# Calculated density of states near the Fermi level and phonon-limited resistivity at 300 K for a set of crystals that contain indium

The density of states near the Fermi level and phonon-limited resistivity at 300 K of 11 crystals that contain indium were determined by r2SCAN calculations in the unnamed code and are presented below.

| crystal | DOS within 0.2 eV of the Fermi level (states/eV per atom) | resistivity from phonons at 300 K (μΩ cm) |
|---|---|---|
| InCu4Ag (F-43m) | 0.4 | 8.00 |
| Li3In2 (R-3m) | 0.2 | 11.93 |
| Ti3InC (Pm-3m) | 0.6 | 43.90 |
| Zr2TiIn (P4/mmm) | 0.9 | 51.37 |
| In2Cu2SnSb (P-4m2) | 0.3 | 11.30 |
| InTe (rock salt) | 0.5 | 24.89 |
| NaIn2 (cubic Laves) | 0.5 | 33.14 |
| InNi6Sn (P-6m2) | 1.0 | 18.99 |
| InCu4Pd (F-43m) | 0.3 | 14.93 |
| Ta3In (P4/mmm) | 0.5 | 27.73 |
| InCuAg (half-Heusler) | 0.4 | 5.40 |

With some exceptions, the crystals with a higher phonon-limited resistivity at 300 K also show a higher density of states near the Fermi level. One departure from the trend concerns Li3In2 and InCuAg: the phonon-limited resistivity at 300 K of Li3In2 is higher (11.93 μΩ cm versus 5.40 μΩ cm), yet its density of states near the Fermi level (0.2 states/eV per atom) is lower than that of InCuAg (0.4 states/eV per atom). The 4 crystals that contain copper have a mean density of states near the Fermi level of 0.3 states/eV per atom, compared with 0.6 states/eV per atom for the remaining entries.